### Crystals of the CsCl type: mean nearest-neighbour distance, Fermi velocity and degree of spin polarisation near the Fermi level

Listed below are 9 crystals of the CsCl type together with their mean nearest-neighbour distance, Fermi velocity and degree of spin polarisation near the Fermi level, as obtained from calculations with PBEsol in VASP 6.6.1.

| crystal | mean nearest-neighbour distance (Å) | mean Fermi velocity (×10⁵ m/s) | degree of spin polarisation (%) |
|---|---|---|---|
| VPt | 2.67 | 3.054 | 42.00 |
| MnAg | 2.74 | 5.407 | 49.95 |
| FeAg | 2.65 | 2.675 | 74.79 |
| CoW | 2.57 | 2.820 | 39.23 |
| MnFe | 2.40 | 3.124 | 50.54 |
| CuRh | 2.54 | 3.128 | 18.78 |
| MnAl | 2.52 | 2.632 | 82.86 |
| MnRu | 2.55 | 5.005 | 65.78 |
| CoAg | 2.60 | 3.027 | 73.88 |

Knowledge of the mean nearest-neighbour distance of a crystal in this table gives little indication of its Fermi velocity. The crystals CuRh and MnRu have nearly the same mean nearest-neighbour distance (2.54 Å and 2.55 Å) but clearly different values of Fermi velocity (3.128 ×10⁵ m/s and 5.005 ×10⁵ m/s). The crystals MnAg and MnFe mark the two ends of the range in mean nearest-neighbour distance, with 2.74 Å and 2.40 Å, respectively.